## Results for films with (0001) faces: electron affinity, ionisation energy and minimum direct gap

The 10 films with (0001) faces in the table below were calculated with PBEsol in Quantum ESPRESSO, and for each we give the electron affinity, ionisation energy and minimum direct gap. Structural relaxation was carried out separately, with PBE, ahead of these calculations.

| crystal | crystal structure | film | electron affinity (eV) | ionisation energy (eV) | minimum direct gap (eV) |
|---|---|---|---|---|---|
| SnO2(0001) | P3_121 | 12.8 Å | 5.99 | 7.414 | 1.43 |
| Ge3N4(0001) | – | 8 Å, N at the surface | 5.30 | 5.972 | 0.68 |
| In2O3(0001) | R-3c | 7.4 Å | 5.19 | 6.646 | 1.46 |
| Ge15P2N18(0001) | – | 8 Å, P at the surface | 4.83 | 5.773 | 0.94 |
| Si3N4(0001) | P6_3/m | 4.4 Å | 4.66 | 5.894 | 1.33 |
| Ge15Sb2N18(0001) | – | 8 Å, Sb at the surface | 4.46 | 5.166 | 0.71 |
| Si(0001) | P6_3/mmc | 12.7 Å, H-capped | 3.88 | 4.530 | 1.19 |
| MgO(0001) | P6_3/mmc | 6.3 Å | 2.36 | 5.600 | 3.52 |
| Al2O3(0001) | R-3c | 8.8 Å | 1.95 | 6.606 | 4.69 |
| K3P(0001) | P6_3/mmc | 15.2 Å | 1.88 | 2.115 | 0.33 |

The electron affinity is largest for SnO2(0001) (5.99 eV) and smallest for K3P(0001) (1.88 eV). Crystals with a higher ionisation energy mostly show a larger electron affinity too, although not every pair need follow this. One exception is given by Al2O3(0001) and Ge15P2N18(0001): the ionisation energy is higher for Al2O3(0001) (6.606 eV) than for Ge15P2N18(0001) (5.773 eV), while the electron affinity is smaller for Al2O3(0001) (1.95 eV) than for Ge15P2N18(0001) (4.83 eV). With a nearly equal ionisation energy (6.646 eV versus 6.606 eV), In2O3(0001) and Al2O3(0001) still have a markedly different electron affinity, 5.19 eV versus 1.95 eV.